Computed minimum direct gaps of selected crystals that contain magnesium

Using PBE in PySCF 2.15.1, I worked out the minimum direct gaps for 7 crystals that contain magnesium, and these calculated values make up the table below. Prior to the calculations reported here, each structure was relaxed with r2SCAN. Unlike the other columns, the mean atomic mass comes straight from the formula rather than from the calculations.

```
crystal	structure	mean atomic mass (u)	minimum direct gap (eV)
Mg2CdN2	P-3m1	37.8	0.8
SrMg2N2	P-3m1	32.8	1.8
Mg2ZnN2	P-3m1	28.4	0.8
CaMg2N2	P-3m1	23.3	2.2
MgO	rock salt	20.2	4.7
MgO	zinc blende	20.2	3.5
MgO	wurtzite	20.2	3.4
```

The 3 crystals that contain oxygen have a mean minimum direct gap of 3.9 eV, whereas the others have a mean of 1.4 eV. There is a general tendency for the minimum direct gap to be smaller where the mean atomic mass is higher. One exception concerns SrMg2N2 and Mg2ZnN2. The mean atomic mass is higher for SrMg2N2 (32.8 u) than for Mg2ZnN2 (28.4 u), while the minimum direct gap of SrMg2N2, at 1.8 eV, is larger than that of Mg2ZnN2, at 0.8 eV.